Below are calculated values for 10 sheets that contain manganese. The table gives the net spin moment per atom and band gap, computed with PBE in GPAW.

| crystal | net moment per atom (μB) | band gap (eV) |
|---|---|---|
| MnSbSe3 | 0.596 | 0.00 |
| MnSe | 0.685 | 0.00 |
| MnGa2S4 | 0.626 | 0.00 |
| MnCu2Br6 | 0.333 | 0.15 |
| Mn2AsPS6 | 0.400 | 0.17 |
| MnNiP2S6 | 0.700 | 0.18 |
| MnAlBiTe4 | 0.714 | 0.00 |
| MnBiSbSe4 | 0.714 | 0.34 |
| MnFeP2Se6 | 0.500 | 0.45 |
| HfMnPTe2 | 0.636 | 0.00 |

The band gap does not follow the net spin moment per atom in any clear way here.